The table lists the ionisation energy and band gap of 8 films with (001) faces, calculated with RPBE in VASP 6.6.1. The calculations start from structures that had already been relaxed with PBE.

```
crystal,crystal structure,film,ionisation energy (eV),band gap (eV)
SiGeO4(001),P2/c,9.3 Å,7.3,3.2
BiAsO4(001),I4_1/a,5.9 Å,7.2,2.6
SrMoO4(001),I4_1/a,12.2 Å,7.0,3.7
SnF2(001),P4_12_12,19.3 Å,5.8,3.5
AgCl(001),rock salt,11.2 Å,5.5,1.3
SrMgO2(001),Pnma,17.1 Å,5.4,2.8
Ge(001),diamond,"13.0 Å, H-capped",4.6,0.7
PbTe(001),rock salt,13.1 Å,4.5,1.2
```

Most crystals with a higher ionisation energy also have a larger band gap, with some exceptions. Compare SiGeO4(001) and SrMoO4(001). With 7.3 eV, the ionisation energy of SiGeO4(001) is higher than the 7.0 eV of SrMoO4(001), yet its band gap, 3.2 eV, is smaller than 3.7 eV. A further case is BiAsO4(001) against SnF2(001). Although BiAsO4(001) has the higher ionisation energy (7.2 eV versus 5.8 eV), its band gap is smaller, at 2.6 eV compared with 3.5 eV for SnF2(001).